# Calculation results for point defects in crystals that contain silicon, change in volume per atom and substitution energy

UPET 0.3.1 was used with PET-OMat-S to calculate the change in volume per atom and substitution energy of 16 point defects in crystals that contain silicon. The table gives the results.

```
crystal	crystal structure	defect	change in volume (%)	substitution energy (eV)
Mg2SiSnN4	I-4	Ga-doped, cell of 32 atoms	-1.28	0.10
Si2Ge	Cm	Co-doped, cell of 24 atoms	-1.27	1.70
Si3Ge	Cmcm	P-doped, cell of 32 atoms	-0.50	0.14
TiTa2WSi4	Pmm2	Nb-doped, cell of 32 atoms	0.20	-0.08
CoNiSi3Ge	R3m	Mn-doped, cell of 24 atoms	0.47	0.78
PdPtSi	half-Heusler	Al-doped, cell of 24 atoms	0.49	-0.47
Si5Sn3	R3m	Sb-doped, +1.6% biaxial strain in the (0001) plane, cell of 32 atoms	0.72	0.36
WSi2	P6_222	Nb-doped, cell of 27 atoms	0.84	-0.88
Si4GeC3	I-42m	B-doped, cell of 32 atoms	1.04	0.24
TiSi	Cmmm	Zr-doped, +1.2% biaxial strain in the (100) plane, cell of 32 atoms	1.19	0.21
Si	Ia-3	Bi-doped, cell of 64 atoms	1.33	1.27
W3Si5Ge	Fmm2	In-doped, cell of 27 atoms	2.60	2.32
MnSiN2	Pna2_1	In-doped, cell of 32 atoms	2.80	3.43
YFe2Si2	I4/mmm	Sb-doped, cell of 25 atoms	2.93	1.37
SiC	zinc blende	In-doped, cell of 32 atoms	3.35	3.97
Al2Fe3Si3	P-1	Bi-doped, cell of 32 atoms	4.22	3.95
```

The change in volume per atom tends to follow the substitution energy. It is mostly larger where the substitution energy is higher. Co-doped Si2Ge is an exception. Its substitution energy is higher than that of Nb-doped WSi2, 1.70 eV against -0.88 eV. Yet its change in volume per atom is smaller, -1.27 % against 0.84 %. In substitution energy, In-doped SiC leads the table with 3.97 eV. Nb-doped WSi2 comes last with -0.88 eV. The defects considered are neutral. Energies use the pure elements as the source and sink of atoms.